Below are calculated values of the densities of states near the Fermi level for 10 crystals of space group R-3m. The method throughout was LDA (VWN), run in FLEUR MaX-R8.1. Before these calculations, all structures were relaxed with r2SCAN. The mean atomic mass given in the table is simply taken from the formula of each crystal.

```
crystal   mean atomic mass (u)  DOS within 0.2 eV of the Fermi level (states/eV per atom)
Hf2Al3Rh                 90.14                                                       0.82
Pd6GeBi                 115.02                                                       0.59
Ti3C2                    33.52                                                       0.51
Hf3C2                   111.90                                                       0.47
Zr3C2                    59.54                                                       0.43
GeSb2Se4                 90.29                                                       0.34
NiPtSi4                  61.02                                                       0.33
GeSb2Te4                118.08                                                       0.31
Ta3C2                   113.37                                                       0.30
Zr4WC5                   60.88                                                       0.25
```

Of the crystals listed, Hf2Al3Rh has the highest density of states near the Fermi level, at 0.82 states/eV per atom, whilst Zr4WC5 has the lowest, at 0.25 states/eV per atom. No obvious pattern links the mean atomic mass of these crystals to their density of states near the Fermi level. Replacing one element by its heavier neighbour in the same group does not shift the density of states near the Fermi level consistently one way, as Ti3C2 0.51 states/eV per atom, Zr3C2 0.43 states/eV per atom, Hf3C2 0.47 states/eV per atom shows.